The table lists the electron affinity, minimum direct gap and ionisation energy of 10 films that contain chlorine. All values were calculated with PBE+D3(BJ) in GPAW. The geometry of each crystal was relaxed beforehand, using PBEsol.

| crystal | crystal structure | film | electron affinity (eV) | minimum direct gap (eV) | ionisation energy (eV) |
|---|---|---|---|---|---|
| Mg3H2Br2Cl2(100) | – | 7 Å, Br at the surface | 3.2 | 4.26 | 7.318 |
| Li2HCl(10-10) | R-3m | 3.8 Å | 1.7 | 3.92 | 5.263 |
| Cd2AsCl(11-20) | R3m | 4.4 Å | 3.7 | 2.20 | 5.540 |
| K2BrCl(11-20) | R-3m | 4.5 Å | 1.6 | 4.27 | 5.857 |
| Mg3H2I2Cl2(100) | – | 7 Å, I at the surface | 3.2 | 2.48 | 5.668 |
| Sb2PClO(100) | P4/nmm | 7.8 Å | 4.0 | 0.65 | 4.525 |
| Mg3H2Cl2F2(100) | – | 7 Å, F at the surface | 2.0 | 4.74 | 6.747 |
| Mg3H2Cl4(100) | – | 7 Å, Cl at the surface | 3.1 | 4.47 | 7.590 |
| RbKCl2(11-20) | R-3m | 4.5 Å | 1.4 | 4.55 | 5.963 |
| Ca2BrCl3(11-20) | P-6m2 | 4.7 Å | 1.8 | 4.72 | 6.512 |

At the top of the range in minimum direct gap stands Mg3H2Cl2F2(100), with 4.74 eV. At the bottom stands Sb2PClO(100), with 0.65 eV. In most cases, a larger minimum direct gap goes with a higher ionisation energy. RbKCl2(11-20) and Mg3H2Br2Cl2(100) go against this tendency. The minimum direct gap of RbKCl2(11-20) is larger, 4.55 eV against 4.26 eV. Yet its ionisation energy is lower, 5.963 eV against 7.318 eV. Mg3H2Cl4(100) and RbKCl2(11-20) have nearly the same minimum direct gap, 4.47 eV and 4.55 eV. Their ionisation energy differs clearly, 7.590 eV against 5.963 eV.